Using GPAW with HSE06@PBE, I calculated the electron affinity, ionisation energy and minimum direct gap of 11 films that contain gallium, as listed below. I used structures that had been relaxed beforehand with PBEsol.

```
crystal	crystal structure	film	electron affinity (eV)	ionisation energy (eV)	minimum direct gap (eV)
GaAlN2(001)	–	8 Å, Al at the surface	2.26	5.701	3.7
Li2AlGaO4(010)	C2/m	5.7 Å	2.72	7.450	4.7
AlGaPN(010)	Cm	3.5 Å	2.80	6.434	3.7
Ga3AsP2(100)	I-4m2	3.9 Å	3.23	5.718	2.5
Al2GaAsP2(11-20)	P3m1	3.9 Å	3.46	6.188	2.9
Ga2S3(010)	Cc	6.4 Å	3.67	6.764	3.1
GaTlTe2(101)	I4/mcm	10.5 Å	3.97	4.906	1.4
GaInN2(11-20)	P3m1	8.4 Å	4.45	6.130	1.7
AlGa2As3(010)	Imm2	6.0 Å	4.77	5.590	1.4
AlGaIn2O6(11-20)	R-3	7.9 Å	4.84	7.782	2.9
AlGa2P3(100)	I-4m2	5.8 Å	4.87	5.958	1.4
```

Crystals with a larger electron affinity mostly had a smaller minimum direct gap. AlGaIn2O6(11-20) and GaTlTe2(101) did not fit this. The electron affinity of AlGaIn2O6(11-20) was larger (4.84 eV against 3.97 eV), but its minimum direct gap was larger, 2.9 eV against 1.4 eV. With almost equal electron affinity, 4.77 eV for AlGa2As3(010) and 4.84 eV for AlGaIn2O6(11-20), the two still differed clearly in minimum direct gap, 1.4 eV against 2.9 eV.